# Calculated surface energy and work function of films that contain carbon

Below are 14 films that contain carbon with their surface energy and work function. The values come from calculations with PBE, run in VASP.

| crystal | crystal structure | film | surface energy (J/m²) | work function (eV) |
|---|---|---|---|---|
| ZrHf2CN2(010) | Imm2 | 6.9 Å | 1.52 | 2.55 |
| Hf3TiC2N2(110) | P4mm | 11.4 Å | 1.45 | 3.00 |
| HfTiCN(110) | P4/mmm | 6.7 Å | 1.51 | 3.06 |
| ZrTaCN(11-20) | R3m | 6.4 Å | 2.79 | 3.48 |
| HfTaNb2C3(11-20) | R3m | 7.9 Å | 3.01 | 3.54 |
| Nb2CO(10-10) | R-3m | 3.7 Å | 1.87 | 3.78 |
| NbVC2(10-10) | R-3m | 3.5 Å | 2.57 | 3.88 |
| TiNb2CN2(10-10) | P-3m1 | 8.1 Å | 2.37 | 3.97 |
| TaSiC2(10-10) | P6_3mc | 13.9 Å | 1.49 | 4.03 |
| TaAlSiC(11-20) | R3m | 9.2 Å | 1.85 | 4.08 |
| Nb2MoCN2(11-20) | P-6m2 | 8.9 Å | 2.52 | 4.12 |
| SiGePbC(11-20) | R3m | 5.8 Å | 0.89 | 4.51 |
| WMoC2(10-10) | P-3m1 | 5.1 Å | 2.42 | 4.59 |
| Al2CS(11-20) | R-3m | 8.0 Å | 1.51 | 4.78 |

Knowing the work function does not help to predict the surface energy in this set. The surface energy is highest for HfTaNb2C3(11-20) (3.01 J/m²) and lowest for SiGePbC(11-20) (0.89 J/m²). The work function of TiNb2CN2(10-10) is 3.97 eV, that of TaSiC2(10-10) is 4.03 eV. These are almost equal. The surface energy, however, is 2.37 J/m² for TiNb2CN2(10-10) and 1.49 J/m² for TaSiC2(10-10). Mean surface energy of the 5 crystals that contain niobium: 2.47 J/m². Mean surface energy of the others: 1.71 J/m².